Crystals of space group Fm-3m that contain oxygen: band gap, formation energy and lattice parameter a

The following table collects band gap, formation energy and lattice parameter a for 9 crystals of space group Fm-3m that contain oxygen. These are calculated values, obtained with r2SCAN using VASP.

```
crystal,band gap (eV),formation energy (eV/atom),a (Å)
LaAl2FeO6,0.0,-2.73,7.4125
Ba2ScZrO6,0.0,-3.37,8.3990
Ca2TiSnO6,3.7,-2.89,7.8845
SrHf2PbO6,3.6,-3.28,8.2164
SrTi2PbO6,2.3,-3.03,7.8538
SrZr2PbO6,3.5,-3.16,8.3037
Sr2CuWO6,0.0,-2.50,7.9285
Sr6HfO8,4.1,-3.23,10.1426
Ba2ScTaO6,3.6,-3.51,8.2665
```

Crystals with a larger lattice parameter a tend to have a lower formation energy. We should not read too much into this tendency. For Sr6HfO8 the lattice parameter a is 10.1426 Å and for Ba2ScTaO6 it is 8.2665 Å, so Sr6HfO8 has the larger lattice parameter a. Its formation energy, however, is higher, at -3.23 eV/atom against -3.51 eV/atom. A further exception is SrZr2PbO6 compared with SrHf2PbO6: its lattice parameter a is larger (8.3037 Å against 8.2164 Å), yet its formation energy is higher (-3.16 eV/atom against -3.28 eV/atom).